Below are 10 crystals of space group P4/mmm that contain oxygen with their maximum zone-centre phonon frequency without LO shift and mean nearest-neighbour distance. Every value comes from an r2SCAN calculation in the unnamed code.

| crystal | max. phonon at Γ, no LO shift (cm⁻¹) | mean nearest-neighbour distance (Å) |
|---|---|---|
| ZnCdSn2O4 | 273.86 | 2.38 |
| BaZrSeO2 | 334.37 | 2.43 |
| ZnCdCu2O4 | 581.64 | 2.19 |
| InP2BrO4 | 606.19 | 2.14 |
| Ba2HfTiO6 | 706.72 | 2.18 |
| K2TaVO6 | 791.75 | 2.08 |
| Ca2TiPbO6 | 825.92 | 2.11 |
| K2TaNbO6 | 826.68 | 2.16 |
| Na2TaNbO6 | 895.76 | 2.14 |
| WMoO6 | 1011.49 | 1.90 |

The highest maximum zone-centre phonon frequency without LO shift belongs to WMoO6 (1011.49 cm⁻¹), the lowest maximum zone-centre phonon frequency without LO shift to ZnCdSn2O4 (273.86 cm⁻¹). In general, the maximum zone-centre phonon frequency without LO shift is lower where the mean nearest-neighbour distance is larger, though not in every case. Na2TaNbO6 and K2TaVO6 go against the tendency. With 2.14 Å against 2.08 Å, the mean nearest-neighbour distance of Na2TaNbO6 is larger, while its maximum zone-centre phonon frequency without LO shift, 895.76 cm⁻¹, is higher than that of K2TaVO6, 791.75 cm⁻¹.